Table of density, volume per atom and formation energy for crystals of space group Cm that contain silicon

The table below lists the density, volume per atom and formation energy of 13 crystals of space group Cm that contain silicon. All values were calculated with PBEsol in VASP.

| crystal | density (g/cm³) | volume per atom (Å³) | formation energy (eV/atom) |
|---|---|---|---|
| Si8Ge5C3 | 3.861 | 16.771 | 0.285 |
| Si7GeSnC3 | 3.876 | 15.137 | 0.274 |
| Si4Ge3C | 3.950 | 17.987 | 0.234 |
| Si3Sn5 | 4.894 | 28.749 | 0.143 |
| Si11C | 2.451 | 18.122 | 0.133 |
| Si3GeSn2 | 4.403 | 24.783 | 0.115 |
| Si13Ge | 2.566 | 20.233 | 0.003 |
| VW2Si3 | 10.046 | 13.853 | −0.313 |
| Ir4SiGe3 | 13.371 | 15.754 | −0.344 |
| Mo3Si5Ge | 6.824 | 13.544 | −0.531 |
| Co2Ni4PtIrSi8 | 8.032 | 12.464 | −0.641 |
| Pt8Si7Ge | 12.616 | 15.054 | −0.707 |
| Zn2MoSiO7 | 4.595 | 12.049 | −2.025 |

The volume per atom ranges from 12.049 Å³ for Zn2MoSiO7 to 28.749 Å³ for Si3Sn5. As a general tendency, the volume per atom and the formation energy rise together: crystals whose volume per atom is larger usually have a higher formation energy. This does not hold for Si13Ge and Si7GeSnC3. Although Si13Ge has the larger volume per atom of the two (20.233 Å³ against 15.137 Å³), its formation energy is lower, at 0.003 eV/atom against 0.274 eV/atom. Taken together, the 3 crystals in the table that contain tin have a mean volume per atom of 22.890 Å³. For the other crystals, the mean is 15.583 Å³.